Listed are 6 crystals with the bcc structure with their density of states near the Fermi level and density of states at the Fermi level, as calculated with PBE in FLEUR MaX-R8.1. Before the calculations, each structure was relaxed with PBEsol.

\begin{tabular}{lrr}
\hline
crystal & DOS within 0.2 eV of the Fermi level (states/eV per atom) & DOS at the Fermi level (states/eV per atom) \\
\hline
Mn & 1.976 & 2.1 \\
Ru & 1.881 & 2.0 \\
Ni & 1.585 & 1.5 \\
Fe & 0.938 & 0.9 \\
W & 0.448 & 0.4 \\
Ag & 0.279 & 0.3 \\
\hline
\end{tabular}

Every crystal holds the same rank in density of states near the Fermi level as in density of states at the Fermi level.